**Crystals that contain bromine and their densities of states near the Fermi level**

Below are 7 crystals that contain bromine. The columns give their densities of states near the Fermi level. These values come from r2SCAN+D3(BJ) calculations in VASP 6.6.1. The mean atomic mass does not come from the calculations. The formula fixes it.

| crystal | structure | DOS within 0.2 eV of the Fermi level (states/eV per atom) | mean atomic mass (u) |
|---|---|---|---|
| HBr | rock salt | 0.4 | 40.5 |
| NbBrN | Pmn2_1 | 0.4 | 62.3 |
| NbAlAs2Br2 | P2/m | 0.5 | 71.6 |
| HgBr | rock salt | 0.6 | 140.2 |
| RuBr3 | P6_3/mcm | 0.7 | 85.2 |
| Cu2SeBr2 | Pmmm | 0.8 | 73.2 |
| YBr | P-3m1 | 1.4 | 84.4 |

The density of states near the Fermi level mostly grows with the mean atomic mass. A few crystals may break this pattern. An exception: HgBr has a mean atomic mass of 140.2 u, above the 73.2 u of Cu2SeBr2. Its density of states near the Fermi level, 0.6 states/eV per atom, is lower than the 0.8 states/eV per atom of Cu2SeBr2. A similar mean atomic mass does not mean a similar density of states near the Fermi level. RuBr3 and YBr show this. Their mean atomic masses are 85.2 u and 84.4 u, their densities of states near the Fermi level 0.7 states/eV per atom and 1.4 states/eV per atom.